For 6 crystals of space group I4/mmm that contain carbon, the following table gives the density and volume per atom as calculated with CHGNet 0.3.0 in the chgnet package. Keep in mind that the mean atomic mass column is taken from the formula, not from the calculations.

| crystal | mean atomic mass (u) | density (g/cm³) | volume per atom (Å³) |
|---|---|---|---|
| YNi2B2C | 39.99 | 6.11 | 10.9 |
| MgC2 | 16.11 | 2.17 | 12.3 |
| Ta2Nb2CN3 | 75.22 | 11.22 | 11.1 |
| LuNi2B2C | 54.33 | 8.64 | 10.4 |
| SrC2 | 37.21 | 3.21 | 19.3 |
| LaNi2B2C | 48.32 | 6.81 | 11.8 |

Looking down the volume per atom column, the largest value belongs to SrC2 (19.3 Å³) and the smallest to LuNi2B2C (10.4 Å³). If you sort the crystals by density, the volume per atom generally falls as you go, if not at every single step.

Not all crystals follow this pattern. The density is higher for Ta2Nb2CN3 (11.22 g/cm³) than for YNi2B2C (6.11 g/cm³), whereas the volume per atom of Ta2Nb2CN3 (11.1 Å³) is larger than that of YNi2B2C (10.9 Å³). The larger volume per atom of Ta2Nb2CN3 would suggest a lower density, yet it is denser than YNi2B2C. The explanation lies in the atomic masses: on average 75.22 u for Ta2Nb2CN3 and 39.99 u for YNi2B2C. As density is mean atomic mass over volume per atom, the heavier atoms decide the outcome. The 3 crystals that contain boron have a mean volume per atom of 11.0 Å³. The others average 14.2 Å³. Calculations of this kind do not tell us whether all of these crystals can actually be made. Some of them exist only on paper.